# Lattice parameter c, density and volume per atom in a set of crystals of space group Cc that contain nitrogen

The following table holds calculated values. It gives the lattice parameter c, density and volume per atom for 7 crystals of space group Cc that contain nitrogen. The calculations used LDA in CP2K. Unlike the other columns, the mean atomic mass does not come from the calculations. It is read off the formula.

| crystal | c (Å) | density (g/cm³) | volume per atom (Å³) | mean atomic mass (u) |
|---|---|---|---|---|
| Si5GeN8 | 5.643 | 3.66 | 10.5 | 23.2 |
| Si3Ge3N8 | 5.724 | 4.42 | 11.1 | 29.6 |
| Si3GeSn2N8 | 5.897 | 4.87 | 12.3 | 36.2 |
| Si3Sn3N8 | 5.937 | 5.04 | 13.0 | 39.5 |
| TiGeN2O | 5.176 | 3.67 | 14.9 | 32.9 |
| BiSbN2O | 5.826 | 8.01 | 15.5 | 75.0 |
| Ca2MgN2 | 6.258 | 2.82 | 15.6 | 26.5 |

- Among these crystals, the density is highest for BiSbN2O (8.01 g/cm³). It is lowest for Ca2MgN2 (2.82 g/cm³).
- As a rule, a higher density goes with a higher mean atomic mass in this table.
- Compare Si5GeN8 with Ca2MgN2. The density is higher for Si5GeN8 (3.66 g/cm³ against 2.82 g/cm³). The mean atomic mass is lower for Si5GeN8 (23.2 u against 26.5 u). This runs against the tendency.
- For Ca2MgN2, the volume per atom is 15.6 Å³. For Si5GeN8, it is 10.5 Å³. This gap in volume makes Ca2MgN2 less dense, even with its heavier atoms. Density is simply mean atomic mass over volume per atom.

Whether each of these crystals can be made is not shown by these calculations. Some have so far existed only on paper.